Crystals that contain manganese: maximum atomic spin moment, density, mean nearest-neighbour distance and formation energy

We calculated maximum atomic spin moment, density, mean nearest-neighbour distance and formation energy for 15 crystals that contain manganese. All values come from r2SCAN calculations carried out in VASP 6.6.1.

| crystal | structure | max. spin moment of an atom (μB) | density (g/cm³) | mean nearest-neighbour distance (Å) | formation energy (eV/atom) |
|---|---|---|---|---|---|
| MnAu | CsCl type | 4.2 | 12.648 | 2.78 | -0.315 |
| MnNiPdPt | P2/m | 4.0 | 12.338 | 2.66 | -0.289 |
| MnCoPdPt | Pmmm | 4.0 | 12.247 | 2.66 | -0.329 |
| Th2MnN3 | Immm | 2.8 | 10.710 | 2.14 | -1.598 |
| MnAlCo2 | Pm-3m | 3.2 | 7.202 | 2.46 | -0.344 |
| MgMn6GeSn5 | P6mm | 3.7 | 6.984 | 2.77 | -0.038 |
| Mn2Sb | P4/nmm | 4.0 | 6.939 | 2.79 | -0.144 |
| MnAlCu2 | Heusler | 3.8 | 6.720 | 2.56 | -0.237 |
| MnGa2 | P4/mmm | 2.5 | 6.601 | 2.53 | -0.162 |
| Mn5AlSi4 | P4/mmm | 2.7 | 5.908 | 2.43 | -0.211 |
| MnNi2O4 | spinel | 3.7 | 5.630 | 1.92 | -1.444 |
| Ba3Mn2O8 | R-3m | 1.7 | 5.336 | 1.92 | -2.586 |
| Mn3TeO6 | R-3 | 4.5 | 5.332 | 1.98 | -1.746 |
| VMnCuF6 | P4_2nm | 4.6 | 4.209 | 2.00 | -2.660 |
| V2Mn2O7 | C2/m | 4.4 | 3.937 | 1.79 | -2.462 |

As a rule, though not without exceptions, the formation energy is higher for crystals whose mean nearest-neighbour distance is larger. A departure from this pattern is seen for MnAu and MnGa2. Their mean nearest-neighbour distances are 2.78 Å and 2.53 Å, so MnAu has the larger mean nearest-neighbour distance, but the formation energies are -0.315 eV/atom and -0.162 eV/atom, so the formation energy of MnAu is lower. Among these crystals, MgMn6GeSn5 has the highest formation energy, -0.038 eV/atom, and VMnCuF6 has the lowest, -2.660 eV/atom.